### Calculated mean nearest-neighbour distance and minimum direct gap for crystals that contain zinc

The workflow computed mean nearest-neighbour distance and minimum direct gap for 7 crystals that contain zinc. It used TPSS as the method and VASP as the program. The results are collected in the following table. The mean atomic mass is fixed by the composition. The calculations play no part in it.

```
crystal,mean nearest-neighbour distance (Å),minimum direct gap (eV),mean atomic mass (u)
ZnSiN2 (R-3m),1.993,3.00,30.4
Zn2SeS (P3m1),2.380,1.66,60.4
ZnGeN2 (R-3m),2.089,1.17,41.5
Ca2ZnN2 (I4/mmm),2.068,0.97,34.7
ZnSnN2 (R-3m),2.240,0.67,53.0
Zn3CdO4 (I-42m),2.018,0.30,46.6
Zn2HgSeS2 (P3m1),2.418,0.15,79.1
```

The mean atomic mass and the mean nearest-neighbour distance mostly rise together. Where the mean atomic mass is higher, the mean nearest-neighbour distance is usually larger too. Zn3CdO4 and ZnGeN2 are an example of an exception. Although the mean atomic mass of Zn3CdO4 is higher, at 46.6 u against 41.5 u, its mean nearest-neighbour distance is smaller, at 2.018 Å against 2.089 Å.